## Table of mean nearest-neighbour distance and density for crystals that contain chlorine

For 10 crystals that contain chlorine, the mean nearest-neighbour distance and density were calculated with MACE-MPA-0+D3(BJ) in MACE and collected in the table below. Unlike the other columns, the mean atomic mass was derived from the formula rather than calculated.

| crystal | structure | mean nearest-neighbour distance (Å) | mean atomic mass (u) | density (g/cm³) |
|---|---|---|---|---|
| LiH2ClO | Cmcm | 1.44 | 12.08 | 1.76 |
| Na2BH4ClO4 | P4/nmm | 1.37 | 13.36 | 2.13 |
| BeBrCl | Pbam | 2.08 | 41.46 | 2.73 |
| MgCdCl4 | P2/c | 2.54 | 46.42 | 3.33 |
| ZnCdCl4 | C2/m | 2.51 | 53.27 | 3.85 |
| CsPbCl3 | cubic perovskite | 3.08 | 89.29 | 4.03 |
| CuCl | wurtzite | 2.29 | 49.50 | 4.36 |
| Cd2PCl | P3m1 | 2.55 | 72.81 | 4.44 |
| MnPbI2Cl2 | P2/m | 2.74 | 97.81 | 5.02 |
| HgCl | I4/mmm | 2.47 | 118.02 | 6.93 |

A higher mean atomic mass mostly went together with a higher density. Not every crystal followed this tendency. ZnCdCl4, with a mean atomic mass of 53.27 u, had a higher mean atomic mass than CuCl (49.50 u), yet its density of 3.85 g/cm³ was lower than the 4.36 g/cm³ of CuCl. Despite having heavier atoms, ZnCdCl4 was less dense than CuCl. Each atom took up 23.0 Å³, against 18.8 Å³ for CuCl, and this explained the result. HgCl showed the highest density in the table (6.93 g/cm³), while the lowest density, 1.76 g/cm³, was found for LiH2ClO.